## Crystals that contain tellurium: calculated formation energy, density and density of states near the Fermi level

The formation energy, density and density of states near the Fermi level given here for 12 crystals that contain tellurium are results of r2SCAN+rVV10 calculations run in VASP.

```
crystal       structure  formation energy (eV/atom)  density (g/cm³)  DOS within 0.2 eV of the Fermi level (states/eV per atom)
PtWTe2Se2            Pm                       -0.20            8.987                                                        0.3
Mg2Ge2Te3Se3         Cm                       -0.43            5.042                                                        0.1
PtMoTe2Se2           Pm                       -0.24            8.115                                                        0.6
MoSnTeSe3          P3m1                       -0.30            6.398                                                        0.3
TaSnTe4            P2/m                       -0.27            7.237                                                        0.4
ReTeS            P6_3mc                       -0.08            9.179                                                        0.8
TiMoTe2S2         P-6m2                       -0.73            5.800                                                        0.5
HgSnTeSe          P-6m2                       -0.06            6.768                                                        0.3
Nb4Te3             R-3m                        0.07            8.438                                                        0.9
NbMo2Te4Se2        P3m1                       -0.52            6.969                                                        0.5
Cd3Te2Se          P-3m1                       -0.46            7.120                                                        0.3
ZrMoTeSe3          P3m1                       -0.84            6.327                                                        0.3
```

The density ranges from 5.042 g/cm³ for Mg2Ge2Te3Se3 to 9.179 g/cm³ for ReTeS. The formation energy and the density tend to rise together across the table. HgSnTeSe has a higher formation energy than PtMoTe2Se2, -0.06 eV/atom against -0.24 eV/atom. Its density is nevertheless lower, 6.768 g/cm³ against 8.115 g/cm³.